### Shear modulus, longitudinal speed of sound and elastic constant C12 of crystals that contain tungsten

Below are the shear modulus, longitudinal speed of sound and elastic constant C12 of 6 crystals that contain tungsten. They come from PET-MAD-S 1.6 calculations in UPET.

```
crystal  structure  shear modulus (GPa)  longitudinal speed of sound (km/s)  C12 (GPa)
HfRuWC       P-6m2                  107                               5.203     126.72
Hf3W2C5      I-4m2                   67                               5.062     129.09
PtWGe2     Heusler                   70                               4.570     139.46
WC       rock salt                  125                               5.664     143.19
Al5RhW2     P4/mmm                   80                               5.670     154.26
HfWN2        P-6m2                  172                               5.801     226.15
```

The longitudinal speed of sound largely follows the shear modulus. Crystals with a higher shear modulus mostly show a higher longitudinal speed of sound. An exception is HfRuWC. Its shear modulus of 107 GPa is higher than the 80 GPa of Al5RhW2. Its longitudinal speed of sound of 5.203 km/s is lower than the 5.670 km/s of Al5RhW2. HfWN2 has the highest longitudinal speed of sound, 5.801 km/s. PtWGe2 has the lowest longitudinal speed of sound, 4.570 km/s.